Calculations with PBEsol in VASP 6.6.1 provided the entropy at 298 K and band gap of 13 crystals that contain selenium, which are listed in the table below.

| crystal | structure | entropy at 298 K (J/(K·mol of atoms)) | band gap (eV) |
|---|---|---|---|
| Be4TeSe3 | P-43m | 23 | 1.857 |
| Fe2Se3S | Pm | 23 | 0.365 |
| FeSe2 | Pa-3 | 25 | 0.000 |
| MgSe | zinc blende | 33 | 2.523 |
| RhSe2 | Pa-3 | 34 | 0.000 |
| Mg3ZnSe4 | Cm | 34 | 2.006 |
| Sr4SeS3 | Pm-3m | 36 | 2.205 |
| Zn3CdSe4 | Cm | 38 | 0.930 |
| GeSnSeS | R3m | 42 | 0.157 |
| K8Se3S | Pm-3m | 43 | 2.141 |
| CdSe | NiAs type | 46 | 0.000 |
| SrPb3Se4 | Pm-3m | 49 | 0.312 |
| KAu3Se2 | P-3m1 | 50 | 0.839 |

Within this set, the entropy at 298 K does not follow the band gap in any clear way.